# Band gap and electron affinity for films that contain phosphorus

For 6 films that contain phosphorus, I calculated the band gap and electron affinity with PBEsol, using CP2K. The values are collected below. Before these calculations, the structures were relaxed with a different method, LDA.

| crystal | crystal structure | film | band gap (eV) | electron affinity (eV) |
|---|---|---|---|---|
| InBP2(11-20) | R3m | 7.2 Å | 0.5 | 4.508 |
| AlGa4P5(11-20) | R3m | 7.6 Å | 1.1 | 4.386 |
| GaP(10-10) | wurtzite | 13.2 Å | 1.2 | 4.070 |
| Al3As2P(100) | I-4m2 | 5.9 Å | 0.2 | 5.310 |
| Al3GaAsP3(11-20) | R3m | 3.9 Å | 2.0 | 3.837 |
| Al2Ga2As3P(11-20) | R3m | 9.8 Å | 0.7 | 4.416 |

The electron affinity and the band gap rank the crystals in strictly opposite order. At the upper end of the electron affinity values is Al3As2P(100) with 5.310 eV. At the lower end is Al3GaAsP3(11-20) with 3.837 eV.